The table lists the basal-plane phonon-limited resistivity at 300 K and density of states near the Fermi level of 14 crystals of space group P-3m1 that contain carbon. All values were calculated with PBEsol in the unnamed code.

```
crystal	basal-plane phonon-limited resistivity at 300 K (μΩ cm)	DOS within 0.2 eV of the Fermi level (states/eV per atom)
Zr2TiC3	17.42	0.15
ZrHf2C2N	9.06	0.17
HfTa2C3	17.09	0.27
Ti2NbC3	19.60	0.28
ZrTa2C3	17.62	0.29
TiTa2C3	15.82	0.30
TiNb2C3	18.67	0.33
WMoC2	24.45	0.33
HfNbC2	68.37	0.33
TiAlWC	13.29	0.34
Zr2VC3	74.97	0.40
TiMoC2	58.23	0.51
Hf2PC	78.96	0.52
VMoC2	34.06	0.72
```

Sorting by density of states near the Fermi level roughly sorts by basal-plane phonon-limited resistivity at 300 K in the same direction. The match is not exact. Compare TiAlWC with Ti2NbC3. The density of states near the Fermi level of TiAlWC is higher, at 0.34 states/eV per atom versus 0.28 states/eV per atom. Its basal-plane phonon-limited resistivity at 300 K, at 13.29 μΩ cm versus 19.60 μΩ cm, is lower all the same.